# Crystals of four elements and their calculated Young's modulus, longitudinal speed of sound and elastic constant C13

The table below lists the Young's modulus, longitudinal speed of sound and elastic constant C13 of 19 crystals of four elements, calculated with PET-OMAD-S in UPET 0.3.1.

```
crystal	Young's modulus (GPa)	longitudinal speed of sound (km/s)	C13 (GPa)
TiMoCN (R3m)	407.69	8.34	197.4
ZrHfTiN3 (I4mm)	372.36	7.01	110.8
Zr2HfCN2 (P3m1)	365.88	6.81	153.9
Ta2WMo2C5 (P3m1)	465.19	6.70	178.8
AlWPC (P3m1)	120.22	5.53	93.4
HfZnCu2S4 (I-4)	54.35	4.49	75.0
Zn6Te2SeS3 (P31m)	72.15	4.41	35.1
MgCd2SeS2 (P3m1)	43.93	4.20	38.8
ZnInPTe (R3m)	67.37	4.13	30.1
GaCu2BTe4 (I-4)	77.21	4.08	50.7
BeCd2TeSe2 (P3m1)	52.13	3.77	36.2
Cd2HgSeS2 (P3m1)	41.87	3.56	40.8
MgCd3TeSe3 (P3m1)	37.41	3.54	32.7
BeCd2Te2Se (P3m1)	36.17	3.37	34.5
ZnPb2Te2S (P-3m1)	56.64	3.18	36.5
ZnCd2HgTe4 (P-4m2)	40.44	3.13	36.5
KNaAl2Te4 (I422)	34.19	3.02	7.7
Ag6BiPS6 (R3)	21.96	2.84	26.8
PtPbTeSe (R3m)	38.81	2.78	56.3
```

- Of the crystals in the table, TiMoCN has the highest elastic constant C13 (197.4 GPa) and KNaAl2Te4 the lowest (7.7 GPa).
- Crystals with a higher Young's modulus tend to have a higher elastic constant C13 as well, although the relation is not strict.
- The tendency does not hold for Zn6Te2SeS3 and PtPbTeSe. The Young's modulus is 72.15 GPa for Zn6Te2SeS3 and 38.81 GPa for PtPbTeSe, but the elastic constant C13 of Zn6Te2SeS3, 35.1 GPa, is lower than the 56.3 GPa of PtPbTeSe.
- A further exception is found for ZnInPTe and ZnCd2HgTe4. Although ZnInPTe has the higher Young's modulus (67.37 GPa against 40.44 GPa), its elastic constant C13 of 30.1 GPa is lower than that of ZnCd2HgTe4, which is 36.5 GPa.
- A mean elastic constant C13 of 155.9 GPa is found for the 4 crystals that contain carbon, compared with 43.2 GPa for the rest of the table.